## A table of computed change in volume per atom and density of states near the Fermi level for iridium-doped crystals

The table lists 13 iridium-doped crystals with their change in volume per atom and density of states near the Fermi level. We calculated these values with r2SCAN, using VASP.

| crystal | crystal structure | defect | change in volume (%) | DOS within 0.4 eV of the Fermi level (states/eV per atom) |
|---|---|---|---|---|
| WSi2 | I4/mmm | Ir-doped, cell of 27 atoms | 1.50 | 0.3 |
| Al2Pt | antifluorite | Ir-doped, cell of 24 atoms | -0.27 | 0.4 |
| Ti | hcp | Ir-doped, cell of 36 atoms | -0.95 | 1.2 |
| TaC | rock salt | Ir-doped, cell of 32 atoms | -0.20 | 0.3 |
| CuAg | R-3m | Ir-doped, cell of 32 atoms | 0.30 | 0.3 |
| PtSb2 | Pa-3 | Ir-doped, cell of 24 atoms | -0.37 | 0.2 |
| Rh | fcc | Ir-doped, cell of 27 atoms | 0.14 | 1.3 |
| Al3NiPt | P3m1 | Ir-doped, cell of 30 atoms | -0.15 | 0.2 |
| RuSn2 | I4/mcm | Ir-doped, cell of 24 atoms | 0.14 | 0.6 |
| In2Pt | antifluorite | Ir-doped, cell of 24 atoms | -0.29 | 0.4 |
| AlPt | P2_13 | Ir-doped, cell of 32 atoms | -0.16 | 0.3 |
| Ag3Pt | Cu3Au type | Ir-doped, cell of 32 atoms | -0.19 | 0.4 |
| Li2GaRh | F-43m | Ir-doped, cell of 32 atoms | 0.04 | 0.3 |

The table gives no clear link between the density of states near the Fermi level and the change in volume per atom. The change in volume per atom spans from -0.95 % for Ir-doped Ti to 1.50 % for Ir-doped WSi2.